Calculated with AM05 in VASP, the density and volume per atom of 11 crystals of two elements are collected in the table below. Mean atomic masses in the table follow from the formulas and are not results of the calculations.

```
crystal	structure	mean atomic mass (u)	density (g/cm³)	volume per atom (Å³)
InBi	P4/nmm	161.9	9.2	29.3
BaSn5	P6/mmm	121.8	6.9	29.2
Mg3Sb2	P-3m1	63.3	4.1	25.9
GaP	zinc blende	50.3	4.2	20.1
ScGe	Cmcm	58.8	5.3	18.6
PbF2	fluorite	81.7	7.8	17.4
VS2	CdI2 type	38.4	3.7	17.0
TiPd	P4/mmm	77.1	8.6	14.9
RhO2	fluorite	45.0	7.9	9.5
CoO	WC type	37.5	7.0	8.9
NiO	rock salt	37.3	7.2	8.6
```

The largest volume per atom in the table belongs to InBi (29.3 Å³), the smallest to NiO (8.6 Å³). Mean atomic mass and volume per atom tend to rise together here: a larger volume per atom mostly comes with a higher mean atomic mass. Compared with TiPd, GaP has the larger volume per atom (20.1 Å³ against 14.9 Å³), yet its mean atomic mass, at 50.3 u against 77.1 u, is lower. Of the crystals in the table, 3 contain oxygen. Their mean volume per atom is 9.0 Å³, while the remaining ones average 21.6 Å³.